The Poisson's ratio and band gap in this table were calculated for 6 crystals that contain silicon with LDA. The calculations were run in VASP 6.6.1.

<table>
<tr><th>crystal</th><th>structure</th><th>Poisson's ratio</th><th>band gap (eV)</th></tr>
<tr><td>TiSi</td><td>Cmmm</td><td>0.3146</td><td>0.0</td></tr>
<tr><td>TiMoSi2</td><td>Pmmm</td><td>0.2992</td><td>0.0</td></tr>
<tr><td>TaSi</td><td>Cmmm</td><td>0.2980</td><td>0.0</td></tr>
<tr><td>SiGeS4</td><td>P-4m2</td><td>0.2805</td><td>1.2</td></tr>
<tr><td>MgSiO3</td><td>C2/m</td><td>0.2493</td><td>4.7</td></tr>
<tr><td>HfSi4GeN8</td><td>R3m</td><td>0.2228</td><td>1.5</td></tr>
</table>

The band gap and the Poisson's ratio tend to move in opposite directions: a larger band gap usually comes with a lower Poisson's ratio. For MgSiO3 (band gap 4.7 eV, Poisson's ratio 0.2493) and HfSi4GeN8 (band gap 1.5 eV, Poisson's ratio 0.2228), the tendency fails: the larger band gap belongs to MgSiO3, yet its Poisson's ratio is higher.

It is common for LDA to give band gaps that are smaller than measured ones.